# Computed maximum gap near the Fermi level and substitution energy of zirconium-doped crystals

Calculations with PBE in Quantum ESPRESSO give the maximum gap near the Fermi level and substitution energy of 10 zirconium-doped crystals. The table collects the results.

| crystal | crystal structure | defect | max. gap near the Fermi level (eV) | substitution energy (eV) |
|---|---|---|---|---|
| HfGeO4 | I4_1/a | Zr-doped, cell of 24 atoms | 3.989 | 0.20 |
| LuYO3 | P3m1 | Zr-doped, cell of 30 atoms | 3.957 | 2.35 |
| Al2O3 | C2/m | Zr-doped, cell of 30 atoms | 3.604 | 2.36 |
| LaNbO4 | I4_1/a | Zr-doped, cell of 24 atoms | 3.279 | 2.52 |
| Al3InO6 | R3 | Zr-doped, cell of 40 atoms | 3.138 | 0.99 |
| MgTiB2O6 | R-3 | Zr-doped, cell of 40 atoms | 2.811 | -1.08 |
| HfSnO4 | I4_1/amd | Zr-doped, cell of 24 atoms | 2.499 | 0.18 |
| Ba2SrTi3O9 | Cm | Zr-doped, cell of 30 atoms | 2.313 | -0.67 |
| AlGaInN3 | Cm | Zr-doped, cell of 36 atoms | 1.442 | -2.30 |
| YSc2AlN4 | P2/m | Zr-doped, cell of 32 atoms | 0.284 | -0.98 |

The substitution energy spans a range from -2.30 eV for Zr-doped AlGaInN3 to 2.52 eV for Zr-doped LaNbO4. Crystals with a higher substitution energy tend to have a larger maximum gap near the Fermi level as well. The rule is not strict.

Zr-doped LaNbO4 is an exception. Its substitution energy is higher than that of Zr-doped HfGeO4 (2.52 eV against 0.20 eV). Yet its maximum gap near the Fermi level, 3.279 eV, is smaller than that of Zr-doped HfGeO4, 3.989 eV. Zr-doped Ba2SrTi3O9 is a further exception. Its substitution energy is higher than that of Zr-doped MgTiB2O6, -0.67 eV against -1.08 eV. Yet its maximum gap near the Fermi level is smaller, 2.313 eV against 2.811 eV.